## Table of volume per atom, formation energy and net spin moment per atom for crystals of space group R3

Listed below are 14 crystals of space group R3 with their volume per atom, formation energy and net spin moment per atom. The values were calculated in VASP at the PBEsol level.

```
crystal     volume per atom (Å³)  formation energy (eV/atom)  net moment per atom (μB)
Mn3MoGe4                   13.60                      -0.149                       0.8
MnFeBi2O6                  11.68                      -1.401                       0.7
Ti2CoNiO6                   9.89                      -2.155                       0.5
LaSc2FeO6                  12.20                      -2.938                       0.5
FeNiBi2O6                  11.31                      -1.181                       0.4
TiCo2BiO6                  10.64                      -1.624                       0.3
Ni3TeO6                    10.19                      -0.891                       0.2
HfNiBi2O6                  12.96                      -1.820                       0.2
Co3RuSi4                   11.23                      -0.688                       0.1
LaScRuBiO6                 12.56                      -2.312                       0.1
YInNi2O6                   10.34                      -1.720                       0.1
TiIn3O6                    12.30                      -1.959                       0.0
BaZrFe2O6                  12.09                      -2.241                       0.0
InNi2PO6                    9.62                      -1.378                       0.0
```

The highest formation energy in the table, -0.149 eV/atom, was found for Mn3MoGe4. The lowest, -2.938 eV/atom, was found for LaSc2FeO6. Sorting the crystals by formation energy did not bring the volumes per atom into any clear order.